Density, band gap, effective electron mass and volume per atom of crystals of space group I4/m

The table below lists the density, band gap, effective electron mass and volume per atom of 6 crystals of space group I4/m, all calculated with PBE in Quantum ESPRESSO.

\begin{tabular}{lrrrr}
\hline
crystal & density (g/cm³) & band gap (eV) & electron mass (mₑ) & volume per atom (Å³) \\
\hline
MgMoPb2O6 & 8.103 & 1.530 & 1.02 & 12.9 \\
Sr2SnPbO6 & 6.809 & 0.703 & 0.26 & 14.6 \\
Sr2MgWO6 & 6.256 & 3.032 & 1.24 & 12.7 \\
BaSnO3 & 5.729 & 1.355 & 0.37 & 17.6 \\
Sr2TiSnO6 & 5.619 & 2.826 & 0.57 & 12.9 \\
BaTiO3 & 4.918 & 2.655 & 3.71 & 15.7 \\
\hline
\end{tabular}

Crystals with a larger effective electron mass mostly had a larger band gap as well. Comparing MgMoPb2O6 with Sr2TiSnO6 went against the tendency: the effective electron mass of MgMoPb2O6 was larger (1.02 mₑ against 0.57 mₑ), yet its band gap was smaller (1.530 eV against 2.826 eV).

Whether all of these crystals can be made was not settled by these calculations. Some of them exist only on paper.